We calculated defect formation energy and maximum shift of a host atom for 14 point defects in crystals that contain titanium with PBEsol, using the unnamed plane-wave code. The table gives the results.

```
crystal     crystal structure                                                                 defect  defect formation energy (eV)  max. shift of a host atom (Å)
Ti4NbN5                  R-3m                                    Ti-on-Nb antisite, cell of 40 atoms                        -1.419                            0.1
TiN                    I4/mmm  N vacancy, +0.75% biaxial strain in the (001) plane, cell of 53 atoms                        -0.980                            0.1
ZrHf2TiO8                 I-4                                    Hf-on-Zr antisite, cell of 48 atoms                        -0.075                            0.0
TiTaNb2C4                P2/m                                    Nb-on-Ti antisite, cell of 32 atoms                         0.786                            0.0
La2Ti2O7               Cmc2_1                                       O interstitial, cell of 45 atoms                         1.008                            0.8
HfTi3Si8                 C222      Ti-on-Si antisite (next to 2 Hf, 9 Si and 3 Ti), cell of 36 atoms                         1.394                            0.1
TiSi2                    Cmcm                             Si vacancy (8-fold site), cell of 29 atoms                         1.563                            0.1
Zr3TiNb2N6                 Cm                             Zr vacancy (site 3 of 3), cell of 23 atoms                         2.817                            0.1
HfTi2NbN4                C2/m              N vacancy (next to 2 Hf, 1 Nb and 3 Ti), cell of 31 atoms                         2.838                            0.1
Ti3W3C5                    Cm                             Ti vacancy (site 1 of 2), cell of 32 atoms                         5.224                            0.1
Ti5NbN6                  C2/m                                       C interstitial, cell of 37 atoms                         5.380                            1.3
MgTiO3                      –                                     O vacancy, sheet, cell of 29 atoms                         5.687                            1.6
TiSiN2O                    Cc                                           Ti vacancy, cell of 39 atoms                        13.131                            0.8
ZrTi3O8                  Cmmm                             Ti vacancy (site 2 of 2), cell of 23 atoms                        15.443                            0.2
```

Of the crystals listed, the Ti vacancy in ZrTi3O8 has the highest defect formation energy (15.443 eV) and the Ti-on-Nb antisite in Ti4NbN5 the lowest defect formation energy (-1.419 eV). A higher defect formation energy generally goes with a larger maximum shift of a host atom in this set. The trend does not hold for the Ti vacancy in Ti3W3C5 and the O interstitial in La2Ti2O7. With 5.224 eV against 1.008 eV, the defect formation energy of the Ti vacancy in Ti3W3C5 is higher, while its maximum shift of a host atom, 0.1 Å against 0.8 Å, is smaller. Averaged over the 5 crystals that contain oxygen, the defect formation energy is 7.039 eV. For the rest it is 1.956 eV. The defects are neutral, and their energies are for atoms exchanged with the pure elements.